## Point defects in crystals that contain oxygen and their calculated defect formation energy and gap between filled and empty levels

The entries in the table are the defect formation energy and gap between filled and empty levels of 16 point defects in crystals that contain oxygen, computed with PBE in VASP 6.6.1.

<table>
<tr><th>crystal</th><th>crystal structure</th><th>defect</th><th>defect formation energy (eV)</th><th>gap between filled and empty levels (eV)</th></tr>
<tr><td>NaLiTaNbO6</td><td>R3</td><td>Nb vacancy, cell of 39 atoms</td><td>16.99</td><td>0.272</td></tr>
<tr><td>Al3GaO6</td><td>R-3</td><td>Al vacancy (site 1 of 2), cell of 39 atoms</td><td>12.09</td><td>0.000</td></tr>
<tr><td>AlInO3</td><td>R3m</td><td>Al vacancy, cell of 34 atoms</td><td>10.75</td><td>0.146</td></tr>
<tr><td>Sr2MnO4</td><td>I4/mmm</td><td>Mn vacancy, cell of 27 atoms</td><td>8.34</td><td>0.000</td></tr>
<tr><td>MgZn4O5</td><td>R-3m</td><td>Mg vacancy, cell of 39 atoms</td><td>6.79</td><td>0.000</td></tr>
<tr><td>LaYO3</td><td>Cm</td><td>O vacancy (site 1 of 3), +4.5% biaxial strain in the (10-10) plane, cell of 29 atoms</td><td>6.34</td><td>1.143</td></tr>
<tr><td>GaIn3O6</td><td>R3</td><td>In interstitial, cell of 41 atoms</td><td>4.92</td><td>0.000</td></tr>
<tr><td>TaCrO4</td><td>Cmmm</td><td>Cr vacancy, −3% biaxial strain in the (001) plane, cell of 23 atoms</td><td>4.74</td><td>0.000</td></tr>
<tr><td>MgZnO2</td><td>Cm</td><td>O vacancy (site 8 of 8), cell of 31 atoms</td><td>4.19</td><td>1.406</td></tr>
<tr><td>ZnO</td><td>Immm</td><td>O vacancy, −1% biaxial strain in the (110) plane, cell of 31 atoms</td><td>3.87</td><td>1.265</td></tr>
<tr><td>Cs3As5O9</td><td>P31m</td><td>O vacancy (2-fold site), cell of 33 atoms</td><td>3.40</td><td>1.464</td></tr>
<tr><td>ScGaO3</td><td>Cm</td><td>Cu interstitial, cell of 31 atoms</td><td>3.29</td><td>0.000</td></tr>
<tr><td>HfTiO4</td><td>P-42_1m</td><td>Ti-on-Hf antisite, cell of 24 atoms</td><td>1.52</td><td>2.284</td></tr>
<tr><td>Y2TaNbO8</td><td>C2</td><td>O interstitial, cell of 25 atoms</td><td>1.52</td><td>3.302</td></tr>
<tr><td>BiSbO4</td><td>C2/c</td><td>Sb-on-Bi antisite, cell of 36 atoms</td><td>-0.04</td><td>2.286</td></tr>
<tr><td>AlGa3O6</td><td>R3</td><td>Al-on-Ga antisite (site 1 of 3), cell of 40 atoms</td><td>-2.88</td><td>3.078</td></tr>
</table>

The gap between filled and empty levels and the defect formation energy run roughly against each other: a larger gap between filled and empty levels usually comes with a lower defect formation energy. The trend does not hold for the O vacancy in LaYO3 and the Cu interstitial in ScGaO3. With 1.143 eV, the O vacancy in LaYO3 has the larger gap between filled and empty levels (against 0.000 eV for the Cu interstitial in ScGaO3), but its defect formation energy is higher: 6.34 eV against 3.29 eV. Each defect is neutral, and its energy is given for atoms exchanged with the pure elements.